### Calculated minimum direct gap and electron affinity of sheets that contain cadmium

The following table contains calculated values of the minimum direct gap and electron affinity for 9 sheets that contain cadmium. The calculations were performed in VASP with HSE06. Structural relaxation was carried out in advance with PBE+D3(BJ), not with the method used for the values reported here.

| crystal | form | minimum direct gap (eV) | electron affinity (eV) |
|---|---|---|---|
| Cd2AsI | single layer | 1.073 | 3.50 |
| CdPbI4 | single layer | 3.439 | 3.50 |
| CdI2 | 3 layers | 3.457 | 3.64 |
| ZnCdP2S6 | single layer | 3.722 | 3.47 |
| CdBr2 | single layer | 4.524 | 3.52 |
| MgCdBr2Cl2 | single layer | 4.988 | 3.20 |
| CdCl2 | parallel, Cl over Cl | 5.228 | 3.71 |
| CdF2 | parallel, F over a deeper F | 5.503 | 4.86 |
| MgCdCl4 | single layer | 5.729 | 3.17 |

The electron affinity ranges from 3.17 eV for MgCdCl4 to 4.86 eV for CdF2. The electron affinity and the minimum direct gap of these crystals do not appear to be related in any clear way. A close match in electron affinity does not imply a close match in minimum direct gap. The electron affinity of Cd2AsI is 3.50 eV and that of CdBr2 is 3.52 eV, while the corresponding minimum direct gaps are 1.073 eV and 4.524 eV.